Using Quantum ESPRESSO and PBE, we calculated the gap between filled and empty levels and defect formation energy for 15 point defects in crystals that contain gallium, and the table shows the results.

| crystal | crystal structure | defect | gap between filled and empty levels (eV) | defect formation energy (eV) |
|---|---|---|---|---|
| ScGaN2 | R-3m | Sc vacancy, cell of 27 atoms | 0.00 | 8.2 |
| GaAlAs2 | R3m | As-on-Al antisite, cell of 28 atoms | 0.03 | 2.2 |
| GaAlN2 | P3m1 | Ga-on-Al antisite (site 1 of 3), cell of 48 atoms | 2.46 | 1.9 |
| Al3Ga2InN6 | Cm | Al vacancy (site 1 of 3), cell of 35 atoms | 0.21 | 8.9 |
| Ga2O3 | R-3c | O interstitial, cell of 41 atoms | 1.81 | 6.0 |
| Al3GaIn2N6 | P3m1 | In vacancy (site 2 of 2), cell of 35 atoms | 0.02 | 5.1 |
| Al7GaAs4P4 | Pmm2 | P vacancy (next to 3 Al and 1 Ga), cell of 31 atoms | 0.00 | 4.0 |
| GaInO3 | R32 | In-on-Ga antisite, cell of 40 atoms | 1.52 | 0.7 |
| GaInAsP | I2_12_12_1 | Ga-on-P antisite, cell of 32 atoms | 0.00 | 1.8 |
| Mg2AlGa3O8 | Cm | O vacancy (site 6 of 6), cell of 27 atoms | 1.74 | 4.4 |
| Al2Ga5As5P2 | R3m | As vacancy (site 4 of 5), cell of 41 atoms | 0.00 | 3.0 |
| ZnGaTlO4 | R3m | Tl-on-Ga antisite, cell of 28 atoms | 0.15 | 3.6 |
| Ga3AlN4 | P3m1 | N vacancy (site 4 of 4), cell of 31 atoms | 0.00 | 3.6 |
| Al2Ga2GeO8 | Cm | Al vacancy (6-fold site), cell of 25 atoms | 0.08 | 12.1 |
| AlGaO3 | R3c | Ga vacancy, cell of 39 atoms | 0.00 | 8.4 |

Knowing the defect formation energy of a crystal here tells you little about its gap between filled and empty levels. For these defects, which are neutral, the energies are given for atoms exchanged with the pure elements.